### Crystals that contain silicon: elastic constant C44 and shear modulus

We consider here 17 crystals that contain silicon, whose elastic constant C44 and shear modulus were computed with PET-OMAD-S in UPET and are listed in the table that follows. Unlike the other columns, the mean atomic mass is fixed by the formula alone and was not calculated.

| crystal | structure | mean atomic mass (u) | C44 (GPa) | shear modulus (GPa) |
|---|---|---|---|---|
| Ir3Si2 | P-3m1 | 127 | 117 | 95.96 |
| SrPt2Si | P6_222 | 126 | 52 | 43.88 |
| Si2Ge3Pb | I-4m2 | 80 | 31 | 26.28 |
| In2PdSi2 | P-3m1 | 78 | 11 | 14.90 |
| Si3Ge2Sn3 | R3m | 73 | 26 | 29.58 |
| SiGe11 | P3m1 | 69 | 38 | 43.17 |
| MoSiAs | P4/nmm | 66 | 86 | 67.16 |
| Si2Sn | P-3m1 | 58 | 29 | 32.77 |
| SiGe2 | I4_1/amd | 58 | 53 | 43.02 |
| Ta3Si5C8 | P-4 | 49 | 96 | 83.79 |
| SrGaSiH | P3m1 | 47 | 41 | 38.60 |
| Si9Ge | R3m | 33 | 44 | 49.44 |
| CaSi2 | P4_132 | 32 | 24 | 13.41 |
| NbSi4C5 | P3m1 | 27 | 16 | 63.83 |
| TiSi2C3 | I-4m2 | 23 | 54 | 76.34 |
| SiC | rock salt | 20 | 352 | 283.32 |
| SiO2 | Pa-3 | 20 | 212 | 221.66 |

The extremes of elastic constant C44 are found in SiC (352 GPa) and In2PdSi2 (11 GPa). The elastic constant C44 and the shear modulus broadly rise together: where the one is higher, the other is usually higher as well. Compare SrGaSiH with NbSi4C5: the elastic constant C44 is higher for SrGaSiH (41 GPa, against 16 GPa), whereas the shear modulus is lower (38.60 GPa, against 63.83 GPa).